### Numerical results for crystals that contain gallium: band gaps

For 19 crystals that contain gallium, the band gaps were calculated with PBE0, using VASP 6.6.1, and are listed below. All calculations start from structures relaxed earlier with PBEsol. The mean atomic mass requires no calculation. It is fixed by the formula. Calculations of this kind do not show whether all of these crystals can be made. Some exist only on paper.

| crystal | structure | mean atomic mass (u) | band gap (eV) |
|---|---|---|---|
| ScAl2GaO6 | P-3m1 | 26 | 5.896 |
| Sc2AlGaO6 | P-6m2 | 28 | 5.789 |
| ScGa3O6 | R3 | 35 | 5.756 |
| ScAlGaInO6 | R3 | 35 | 5.688 |
| GaAlN2 | P3m1 | 31 | 4.920 |
| Sc2GaInO6 | P-6m2 | 37 | 4.710 |
| Sc3GaN4 | P-43m | 33 | 4.063 |
| GaAlN2 | P-6m2 | 31 | 3.936 |
| ScGaCu2O4 | P-3m1 | 38 | 3.308 |
| GaInBi2O6 | P-6m2 | 70 | 3.050 |
| GaP | wurtzite | 50 | 2.908 |
| Ga4InP5 | R3m | 55 | 2.697 |
| AlGaIn2P4 | Cm | 56 | 2.662 |
| Ga2AsP | R3m | 61 | 2.607 |
| YSc2GaN4 | Pmmm | 38 | 2.326 |
| ScAlGa2Se6 | R3 | 69 | 2.215 |
| GaIn2AsP2 | P3m1 | 73 | 1.568 |
| GaTlCu2S4 | I-4 | 66 | 1.561 |
| Ga5InN6 | P4/mmm | 46 | 1.553 |

The band gap ranges from 1.553 eV for Ga5InN6 to 5.896 eV for ScAl2GaO6. In most cases, a higher mean atomic mass goes with a smaller band gap. Compared with Ga5InN6, GaInBi2O6 has a higher mean atomic mass (70 u against 46 u) but a band gap that is larger (3.050 eV against 1.553 eV). This pair runs against the tendency. Averaged over the 7 crystals that contain oxygen, the band gap is 4.885 eV. For the remaining crystals it is 2.751 eV.